## A table of elastic constant C13, mean nearest-neighbour distance and elastic constant C33 for crystals that contain tin

The elastic constant C13, mean nearest-neighbour distance and elastic constant C33 in this table came from SevenNet-l3i5+D3(BJ) calculations run in SevenNet, one for each of the 18 crystals that contain tin.

```
crystal	structure	C13 (GPa)	mean nearest-neighbour distance (Å)	C33 (GPa)
Ba2ZrSnO6	P4/mmm	82	2.26	293.6
Mg2GeSnO6	R3	107	1.96	289.2
NaLaSn2O6	P4/mmm	97	2.18	289.1
Zn2SiSnO6	R3	129	1.88	284.4
Sn3N4	P6_3/m	67	2.04	230.9
ZnSnO2	I4mm	45	2.09	118.3
ZnSnO2	P4/nmm	10	2.08	48.7
TiSnSe2S2	P3m1	18	2.55	42.0
TiSn2Se3S3	P3m1	16	2.58	34.4
ZrHfSn2Se2S6	P3m1	13	2.59	33.7
MgSn2PbO4	I4mm	9	2.10	31.5
Sn3SeS5	P3m1	15	2.60	30.0
SnSeS	P3m1	14	2.64	27.9
TiSnSe4	P3m1	16	2.64	26.0
SnPbBr6	P312	4	2.70	19.5
ZnSnO2	P4mm	8	2.08	16.0
Sn2I3Br	P3m1	8	3.12	15.5
Cs2SnI4Br2	I4/mmm	10	3.06	15.4
```

Looking down the elastic constant C33 column, Ba2ZrSnO6 came out on top with 293.6 GPa, while Cs2SnI4Br2 was at the other end with 15.4 GPa. We saw elastic constant C13 follow elastic constant C33 in the main, so that a higher elastic constant C33 usually went with a higher elastic constant C13. One exception was ZnSnO2 (P4/nmm) against TiSnSe4. ZnSnO2 (P4/nmm) had the higher elastic constant C33 (48.7 GPa against 26.0 GPa), yet its elastic constant C13 was lower, 10 GPa against 16 GPa. The 8 crystals that contain oxygen had a mean elastic constant C33 of 171.3 GPa, compared with 47.5 GPa for the others.